## The lattice parameter a and net spin moment per atom of crystals of space group Pmm2 that contain rhodium

This table covers 7 crystals of space group Pmm2 that contain rhodium. Their lattice parameter a and net spin moment per atom were obtained from calculations with PBE in VASP 6.6.1. Unlike the other columns, the mean atomic mass derives from the formula rather than from the calculations.

| crystal | a (Å) | mean atomic mass (u) | net moment per atom (μB) |
|---|---|---|---|
| Fe2CoNiPt3Rh | 3.8069 | 114.7 | 1.27 |
| Fe2CoPt3Rh2 | 3.7859 | 120.2 | 1.18 |
| FeNi2Rh | 3.6059 | 69.0 | 1.19 |
| CoRh2Ir | 2.6976 | 114.2 | 0.71 |
| Co3Rh | 2.5986 | 69.9 | 1.42 |
| Co2NiRh | 2.5956 | 69.9 | 1.23 |
| Co5Rh | 2.5714 | 66.3 | 1.49 |

Of all entries, the largest lattice parameter a belongs to Fe2CoNiPt3Rh (3.8069 Å) and the smallest lattice parameter a to Co5Rh (2.5714 Å). The mean atomic mass and the lattice parameter a tend to rise together in this table. One departure from the trend concerns Co3Rh and FeNi2Rh. The mean atomic mass is 69.9 u for Co3Rh and 69.0 u for FeNi2Rh, while the lattice parameter a is 2.5986 Å and 3.6059 Å respectively, so the lattice parameter a of Co3Rh is smaller. The mean lattice parameter a is 3.7329 Å for the 3 crystals that contain iron and 2.6158 Å for all other crystals in the table.